### Calculated surface energy, density of states near the Fermi level and mean nearest-neighbour distance of films that contain nitrogen

The table below lists the surface energy, density of states near the Fermi level and mean nearest-neighbour distance of 7 films that contain nitrogen, which I calculated with PBE in the unnamed plane-wave code.

| crystal | crystal structure | film | surface energy (J/m²) | DOS within 0.2 eV of the Fermi level (states/eV per atom) | mean nearest-neighbour distance (Å) |
|---|---|---|---|---|---|
| Ba2N(11-20) | R-3m | 6.0 Å | 0.314 | 0.588 | 2.486 |
| Hf2TiCN2(110) | I4/mmm | 8.9 Å | 1.445 | 0.230 | 2.143 |
| W2MoN3(010) | Cm | 8.6 Å | 1.742 | 0.549 | 2.122 |
| Sc2VN3(10-10) | P-3m1 | 13.3 Å | 2.293 | 0.411 | 2.082 |
| TiNb3N4(11-20) | P-6m2 | 7.4 Å | 2.682 | 0.518 | 2.107 |
| HfNbCN(11-20) | R3m | 6.4 Å | 2.853 | 0.470 | 2.119 |
| HfTiCN(11-20) | R3m | 4.7 Å | 3.203 | 0.345 | 2.104 |

Where the mean nearest-neighbour distance is larger, the surface energy is mostly lower. Not every pair fits. For HfNbCN(11-20) and Sc2VN3(10-10) the mean nearest-neighbour distance is 2.119 Å and 2.082 Å, the surface energy 2.853 J/m² and 2.293 J/m², so HfNbCN(11-20) has the higher surface energy in spite of its larger mean nearest-neighbour distance.